### Films that contain boron: net spin moment per atom and work function

All values in the following table come from PBE calculations in VASP and give the net spin moment per atom and work function of 7 films that contain boron. The crystal structures used here had been relaxed beforehand with PBEsol.

| crystal | crystal structure | film | net moment per atom (μB) | work function (eV) |
|---|---|---|---|---|
| FeCoB2(100) | Pmn2_1 | 9.0 Å | 0.273 | 5.0 |
| MnAl2B6(10-11) | – | 12 Å, Mn at the surface | 0.328 | 4.7 |
| FeB(001) | Pnma | 7.9 Å | 0.833 | 4.7 |
| Fe2Ni3PdB3(010) | – | 8 Å, Pd at the surface | 0.445 | 4.4 |
| Fe2MoB4(001) | – | 12 Å, Fe at the surface | 0.320 | 4.6 |
| FeOsMoB4(001) | – | 12 Å, Os at the surface | 0.078 | 5.2 |
| MnFe2Ni3B6(010) | – | 9 Å, Mn at the surface | 0.140 | 5.0 |

On the whole, the net spin moment per atom runs against the work function: where the work function is larger, the net spin moment per atom tends to be smaller. One exception to this is FeB(001), which has a larger work function than Fe2MoB4(001) (4.7 eV against 4.6 eV), yet its net spin moment per atom of 0.833 μB is larger than the 0.320 μB of Fe2MoB4(001).